# Maximum gap near the Fermi level and maximum atomic spin moment of point defects in crystals that contain oxygen

The following table contains calculated values of the maximum gap near the Fermi level and maximum atomic spin moment for 13 point defects in crystals that contain oxygen. The calculations were carried out in CP2K with PBE. The geometries were taken from an earlier relaxation with PBEsol.

| crystal | crystal structure | defect | max. gap near the Fermi level (eV) | max. spin moment of an atom (μB) |
|---|---|---|---|---|
| W3MoO12 | P4 | 4.17% N | 0.3 | 0.70 |
| Ba2SrTi3O9 | Amm2 | 11.1% N | 0.7 | 0.85 |
| ZnO | wurtzite | 6.25% N | 0.7 | 0.40 |
| TiO2 | P4_2/mnm | Ti vacancy, cell of 23 atoms | 1.6 | 0.95 |
| Mg2ZnO3 | I4/mmm | 6.67% N, +0.75% biaxial strain in the (001) plane | 2.0 | 0.44 |
| LuScTa2O8 | P2 | Ta interstitial, cell of 25 atoms | 2.7 | 0.48 |
| Si3CO8 | C2 | H interstitial, cell of 25 atoms | 2.8 | 0.75 |
| ZrHf3O8 | P-42m | Hf vacancy (site 2 of 2), cell of 23 atoms | 3.0 | 0.76 |
| Ta2O5 | Pbam | Cl-doped, cell of 28 atoms | 3.1 | 0.34 |
| MgO | rock salt | N-doped, cell of 32 atoms | 3.9 | 0.76 |
| LiBO2 | I-42d | 25% Zn | 5.3 | 0.18 |
| Al2O3 | R-3c | Zr-doped, cell of 40 atoms | 5.5 | 1.04 |
| SiO2 | P3_221 | 11.1% B | 5.5 | 0.22 |

The maximum gap near the Fermi level and the maximum atomic spin moment do not appear to be related in any clear way here.